# Calculated maximum gap near the Fermi level and defect formation energy for a set of point defects in crystals that contain tellurium

I calculated the maximum gap near the Fermi level and defect formation energy of 17 point defects in crystals that contain tellurium with PBE in Quantum ESPRESSO 7.5. The results are in the table.

| crystal | crystal structure | defect | max. gap near the Fermi level (eV) | defect formation energy (eV) |
|---|---|---|---|---|
| Y2MgTe4 | P-6m2 | Te vacancy (4-fold site), cell of 27 atoms | 0.749 | 3.497 |
| MgCdTe2 | R3m | Te-on-Mg antisite, cell of 28 atoms | 0.806 | 3.021 |
| ZnCd2TeSeS | Pmm2 | Zn vacancy (next to 2 S and 2 Te), cell of 23 atoms | 0.623 | 2.677 |
| Cd3Te2Se | P3m1 | Se vacancy, cell of 23 atoms | 0.862 | 2.527 |
| MgPbTeSe | R3m | Se vacancy, cell of 27 atoms | 0.669 | 2.518 |
| Ge5Te4S | Cm | Te vacancy (site 4 of 4), cell of 29 atoms | 0.263 | 2.241 |
| SnPb2TeS2 | P3m1 | S-on-Sn antisite, cell of 24 atoms | 0.273 | 1.766 |
| GeBiSbTe4 | – | Te vacancy (next to 3 Bi), sheet, cell of 27 atoms | 0.428 | 1.324 |
| Cd2TeS | P-4m2 | Te interstitial, cell of 33 atoms | 0.438 | 1.324 |
| BiSbTe3 | – | Sb-on-Te antisite (next to 2 Bi and 1 Sb), sheet, cell of 20 atoms | 0.678 | 1.105 |
| KLaTe2 | R-3m | K interstitial, cell of 29 atoms | 1.675 | 1.038 |
| HgCdTe2 | P1 | Hg vacancy (2-fold site), cell of 23 atoms | 0.662 | 0.862 |
| Zn3HgTe4 | P3m1 | Hg-on-Zn antisite (site 1 of 3), cell of 32 atoms | 0.223 | 0.704 |
| TeSe2 | P4_32_12 | Se-on-Te antisite, cell of 24 atoms | 0.481 | 0.643 |
| ZnCdTeSe | Cm | Zn-on-Cd antisite, +2.25% biaxial strain in the (11-20) plane, cell of 32 atoms | 0.359 | 0.057 |
| Mg2ZnCdTe4 | P3m1 | Zn-on-Cd antisite, cell of 32 atoms | 1.166 | 0.003 |
| Cs4CdHgTe2 | R-3m | Hg-on-Cd antisite, −2% biaxial strain in the (0001) plane, cell of 32 atoms | 1.687 | −0.578 |

The maximum gap near the Fermi level ranges from 0.223 eV for the Hg-on-Zn antisite in Zn3HgTe4 to 1.687 eV for the Hg-on-Cd antisite in Cs4CdHgTe2. I see no clear link between the maximum gap near the Fermi level and the defect formation energy here. For the 4 crystals that contain sulfur, the maximum gap near the Fermi level averages 0.399 eV. The remaining crystals average 0.803 eV. Each defect is neutral, and its energy is taken relative to the pure elements with which atoms are exchanged.